## Calculated mean nearest-neighbour distance, minimum optical phonon frequency and density of crystals that contain gallium

For 9 crystals that contain gallium, the mean nearest-neighbour distance, minimum optical phonon frequency and density below were calculated with PBEsol using VASP.

| crystal | structure | mean nearest-neighbour distance (Å) | min. optical phonon at Γ (cm⁻¹) | density (g/cm³) |
|---|---|---|---|---|
| Ga5InSb6 | P3m1 | 2.658 | 24.29 | 5.582 |
| AlGaAg2Se4 | I-4 | 2.458 | 26.06 | 5.393 |
| GaIn4As3P2 | R3m | 2.543 | 32.93 | 5.209 |
| Ga2InSbAs2 | P3m1 | 2.543 | 33.26 | 5.485 |
| Ga4SbAsP2 | R3m | 2.405 | 40.12 | 4.904 |
| Ga3Ag2 | P-3m1 | 2.635 | 54.55 | 7.721 |
| GaAlP2 | P2/m | 2.295 | 71.99 | 3.194 |
| Y2ScGaN4 | R-3m | 2.277 | 77.84 | 5.899 |
| AlGaO3 | R-3 | 1.884 | 177.45 | 5.258 |

- AlGaO3 has the highest minimum optical phonon frequency in the table (177.45 cm⁻¹), Ga5InSb6 the lowest minimum optical phonon frequency (24.29 cm⁻¹).
- Crystals with a higher minimum optical phonon frequency mostly have a smaller mean nearest-neighbour distance.
- Ga3Ag2 and AlGaAg2Se4 run against the tendency. Ga3Ag2 has the higher minimum optical phonon frequency, 54.55 cm⁻¹ against 26.06 cm⁻¹, yet the larger mean nearest-neighbour distance, 2.635 Å against 2.458 Å.
- Mean minimum optical phonon frequency: 91.83 cm⁻¹ for the 3 crystals that contain aluminium, 43.83 cm⁻¹ for the rest.

Whether each of these crystals can be made is not settled by such calculations, and some are known only on paper.